**Density and volume per atom of crystals that contain oxygen**

For 10 crystals that contain oxygen, the density and volume per atom were calculated with SevenNet 0.13.0 at the SevenNet-l3i5 level and are given in the table. The column of mean atomic mass is derived from the formula of each crystal rather than calculated.

```
crystal,density (g/cm³),volume per atom (Å³),mean atomic mass (u)
YAlO3 (Imma),5.208,10.451,33
La2TiBiO6 (P4/mmm),6.906,15.164,63
CaSc2ZrO6 (I-42m),4.226,12.463,32
La2LuScO6 (Cm),6.233,15.819,59
VMnO3 (R3c),4.731,10.803,31
LaAl2BiO6 (P4/mmm),7.506,11.014,50
La2ScInO6 (Fm-3m),6.337,13.982,53
In3BrO4 (P4/mmm),6.189,16.377,61
Y3Al4GaO12 (R3),5.114,10.331,32
Sr2NbBiO6 (P4/mmm),6.092,15.622,57
```

- There is a tendency for the mean atomic mass to be higher in crystals whose density is higher.
- This does not hold for LaAl2BiO6 and In3BrO4: LaAl2BiO6 has the higher density of the two, 7.506 g/cm³ compared with 6.189 g/cm³, while its mean atomic mass of 50 u is lower than the 61 u of In3BrO4.
- The lower density of In3BrO4 compared with LaAl2BiO6 follows from the room its atoms occupy, 16.377 Å³ per atom against 11.014 Å³. This outweighs their higher mean mass.
- The mean density is 6.745 g/cm³ for the 4 crystals that contain lanthanum and 5.260 g/cm³ for all other crystals in the table.
- With 7.506 g/cm³, LaAl2BiO6 has the highest density in the table, while CaSc2ZrO6 has the lowest, 4.226 g/cm³.